## Numerical results for crystals that contain hafnium: density and volume per atom

For 10 crystals that contain hafnium, the density and volume per atom were calculated with PBE, using the unnamed code, and are listed below.

```
crystal,structure,density (g/cm³),volume per atom (Å³)
Sr2HfF3,P6/mmm,5.32,21.36
Zr2HfSi2,P-3m1,5.46,25.37
HfBeP2,P6/mmm,6.28,16.50
La2HfO2,P-3m1,6.69,24.25
Zr4HfGe3,P6_322,7.96,19.85
ZrHf2Ge3,P4mm,8.09,22.79
HfN,Pmm2,8.92,17.92
HfTaN3,Cc,10.23,13.03
HfO3,Pm-3n,10.60,8.87
HfC,R-3m,12.59,12.57
```

Across the table, the volume per atom mostly decreases as the density increases. ZrHf2Ge3 and HfBeP2 depart from this tendency. The density of ZrHf2Ge3 is higher (8.09 g/cm³ against 6.28 g/cm³), but its volume per atom is larger (22.79 Å³ against 16.50 Å³).

Density equals mean atomic mass over volume per atom. For ZrHf2Ge3 the mass is 111 u, for HfBeP2 it is 62 u. The heavier atoms of ZrHf2Ge3 make it denser than HfBeP2 despite its larger volume per atom. In the table, the density of HfC (12.59 g/cm³) is the highest, and that of Sr2HfF3 (5.32 g/cm³) the lowest.